# Crystals that contain aluminium compared by elastic constant C12 and volume per atom

We calculated the elastic constant C12 and volume per atom of 11 crystals that contain aluminium with PBEsol, using VASP, and collected the results in the table below.

| crystal | C12 (GPa) | volume per atom (Å³) |
|---|---|---|
| TiAl2Ru3 (P-3m1) | 149.94 | 13.5 |
| AlAgSe2 (R-3m) | 28.95 | 22.8 |
| MgAl4PbO8 (F-43m) | 143.95 | 10.7 |
| Al2Ni (P-3m1) | 106.06 | 13.5 |
| AlCoAg (I4mm) | 107.34 | 13.4 |
| Sc2AlInN4 (R3m) | 128.29 | 10.8 |
| AlGa2AsP2 (I-4m2) | 30.30 | 21.1 |
| AlCuTe2 (I-42d) | 46.33 | 26.9 |
| AlGa2PN2 (P3m1) | 82.82 | 13.7 |
| BaAl4 (I4/mmm) | 30.86 | 23.0 |
| KAlC2O6 (R-3) | 36.63 | 11.4 |

Crystals with a higher elastic constant C12 tend to have a smaller volume per atom, though not in every case. One exception is AlCuTe2 compared with AlGa2AsP2: AlCuTe2 has the higher elastic constant C12 of the two (46.33 GPa against 30.30 GPa), yet its volume per atom is larger (26.9 Å³ against 21.1 Å³). Of all the crystals listed, TiAl2Ru3 has the highest elastic constant C12 at 149.94 GPa, while AlAgSe2 has the lowest at 28.95 GPa.